# Table of distance to the site's neighbours, maximum atomic spin moment and substitution energy for copper-doped crystals

This data set holds 15 copper-doped crystals with their distance to the site's neighbours, maximum atomic spin moment and substitution energy, all calculated with PBEsol using the unnamed plane-wave code.

```json
[
  {"crystal": "CeMgPd", "crystal structure": "P-62m", "defect": "Cu-doped, cell of 27 atoms", "mean distance to neighbours (Å)": 2.98, "max. spin moment of an atom (μB)": 0.629, "substitution energy (eV)": 1.4},
  {"crystal": "CoRu", "crystal structure": "P4/mmm", "defect": "Cu-doped, cell of 32 atoms", "mean distance to neighbours (Å)": 2.56, "max. spin moment of an atom (μB)": 0.375, "substitution energy (eV)": 0.1},
  {"crystal": "MnNi9Pt2", "crystal structure": "Cmmm", "defect": "Cu-doped, cell of 24 atoms", "mean distance to neighbours (Å)": 2.50, "max. spin moment of an atom (μB)": 3.074, "substitution energy (eV)": 0.4},
  {"crystal": "FeNi3", "crystal structure": "Cu3Au type", "defect": "Cu-doped, cell of 32 atoms", "mean distance to neighbours (Å)": 2.48, "max. spin moment of an atom (μB)": 2.871, "substitution energy (eV)": 0.4},
  {"crystal": "Ni8Ge", "crystal structure": "I4/mmm", "defect": "Cu-doped, cell of 27 atoms", "mean distance to neighbours (Å)": 2.47, "max. spin moment of an atom (μB)": 0.322, "substitution energy (eV)": 0.2},
  {"crystal": "Fe2Co3Ni3", "crystal structure": "P-4m2", "defect": "Cu-doped, cell of 32 atoms", "mean distance to neighbours (Å)": 2.47, "max. spin moment of an atom (μB)": 2.684, "substitution energy (eV)": 0.6},
  {"crystal": "FeCoB", "crystal structure": "Fmmm", "defect": "Cu-doped, cell of 36 atoms", "mean distance to neighbours (Å)": 2.46, "max. spin moment of an atom (μB)": 1.779, "substitution energy (eV)": 0.9},
  {"crystal": "MnAlCo2", "crystal structure": "Heusler", "defect": "Cu-doped, cell of 32 atoms", "mean distance to neighbours (Å)": 2.44, "max. spin moment of an atom (μB)": 2.681, "substitution energy (eV)": 1.0},
  {"crystal": "CaF2", "crystal structure": "fluorite", "defect": "Cu-doped, cell of 24 atoms", "mean distance to neighbours (Å)": 2.28, "max. spin moment of an atom (μB)": 0.725, "substitution energy (eV)": 8.4},
  {"crystal": "CdO", "crystal structure": "rock salt", "defect": "Cu-doped, cell of 32 atoms", "mean distance to neighbours (Å)": 2.20, "max. spin moment of an atom (μB)": 0.472, "substitution energy (eV)": 1.8},
  {"crystal": "MgSnO3", "crystal structure": "R-3", "defect": "Cu-doped, cell of 40 atoms", "mean distance to neighbours (Å)": 2.13, "max. spin moment of an atom (μB)": 0.628, "substitution energy (eV)": 5.4},
  {"crystal": "ScTaPb2O6", "crystal structure": "Amm2", "defect": "Cu-doped, cell of 40 atoms", "mean distance to neighbours (Å)": 2.01, "max. spin moment of an atom (μB)": 0.550, "substitution energy (eV)": 2.9},
  {"crystal": "LiCo2O4", "crystal structure": "Imma", "defect": "Cu-doped, cell of 28 atoms", "mean distance to neighbours (Å)": 1.98, "max. spin moment of an atom (μB)": 2.232, "substitution energy (eV)": 2.1},
  {"crystal": "GaN", "crystal structure": "zinc blende", "defect": "Cu-doped, cell of 32 atoms", "mean distance to neighbours (Å)": 1.97, "max. spin moment of an atom (μB)": 0.647, "substitution energy (eV)": 4.2},
  {"crystal": "BN", "crystal structure": "wurtzite", "defect": "Cu-doped, cell of 48 atoms", "mean distance to neighbours (Å)": 1.82, "max. spin moment of an atom (μB)": 0.624, "substitution energy (eV)": 8.2}
]
```

Cu-doped MnNi9Pt2 came out with the largest maximum atomic spin moment (3.074 μB), while Cu-doped Ni8Ge had the smallest (0.322 μB). No clear connection between the maximum atomic spin moment and the distance to the site's neighbours appeared in these data.

The maximum atomic spin moment was about the same for Cu-doped CeMgPd (0.629 μB) and Cu-doped BN (0.624 μB), while the distance to the site's neighbours was not: 2.98 Å for Cu-doped CeMgPd, 1.82 Å for Cu-doped BN. The mean maximum atomic spin moment was 2.445 μB for the 3 crystals that contain iron and 1.080 μB for the rest.